We consider here 12 crystals of space group I-4, whose band gap and density were computed with r2SCAN in VASP and are listed in the table that follows.

```
crystal,band gap (eV),density (g/cm³)
W2SiGeO8,0.0,8.070
ZrCuAgHgS4,0.8,5.355
InAgAuBSe4,0.4,6.657
Cu2HgSnSe4,0.0,6.402
V4Ge5Sn,0.0,6.280
ZnAl2Se4,2.9,4.276
CuAgHgSnTe4,0.0,6.486
Mg2AlAgS4,2.9,2.958
Ni3P,0.0,8.085
LiSiBO4,7.4,2.770
HfTiV4H8,0.0,6.674
InTlCu2Se4,0.0,6.290
```

No crystal in the table exceeds Ni3P in density (8.085 g/cm³), and none falls below LiSiBO4 (2.770 g/cm³). In most cases, the crystal with the higher density of a given pair is the one with the smaller band gap. The tendency does not hold for InAgAuBSe4 and V4Ge5Sn. Although the density of InAgAuBSe4 is higher (6.657 g/cm³ as against 6.280 g/cm³), its band gap of 0.4 eV is larger than the 0.0 eV of V4Ge5Sn.